Table of band gaps for crystals that contain potassium

For 17 crystals that contain potassium, the table gives the band gaps as calculated with LDA in Quantum ESPRESSO. r2SCAN supplies the relaxed structures on which these calculations rest. The mean atomic mass does not come from the calculations. It follows from the formula.

```
crystal       structure  mean atomic mass (u)  band gap (eV)
KBaTa2O6          Fm-3m                    63            0.0
KN3              I4/mcm                    20            0.0
KIn6Au4           P-6m2                   138            0.0
KCoF3            P4/mmm                    31            0.0
KS            NiAs type                    36            0.0
KS            rock salt                    36            0.0
KSnI2Br            Amm2                    98            0.6
KGeI3               R3m                    98            1.0
KAu3S2             C2/m                   116            1.1
KYSn2O6            Amm2                    46            1.4
K2S        antifluorite                    37            2.1
KLaTiO4          P4/nmm                    41            2.4
K2IBrO6             R3m                    38            3.0
KScHf2O6           Amm2                    54            3.4
KLaZrHfO6           I-4                    54            3.8
KInF4             I-4m2                    38            3.9
CsKF2            P4/mmm                    53            4.7
```

The mean band gap comes to 2.9 eV for the 3 crystals that contain fluorine, against 1.3 eV for the rest. We see no clear link between the mean atomic mass and the band gap here.